### Band gaps of crystals of space group I-4m2

For 7 crystals of space group I-4m2, band gaps were calculated with GLLB-SC, using GPAW 26.7.0. All geometries come from an earlier relaxation with PBE. The atomic mass column is taken from the chemical formula alone.

```
crystal	band gap (eV)	mean atomic mass (u)
ZrHfO4	7.2	55.62
HfTiO4	4.3	48.39
Zn2CdSeS2	2.3	64.38
Si4SnC5	2.2	29.11
Ti3Pt3SiGe2	1.4	100.24
ScSnSe2I	1.3	89.70
Li2TiPbO4	1.3	41.62
```

The 3 crystals that contain oxygen have a mean band gap of 4.3 eV, the others one of 1.8 eV. No clear trend links the band gap to the mean atomic mass in these crystals.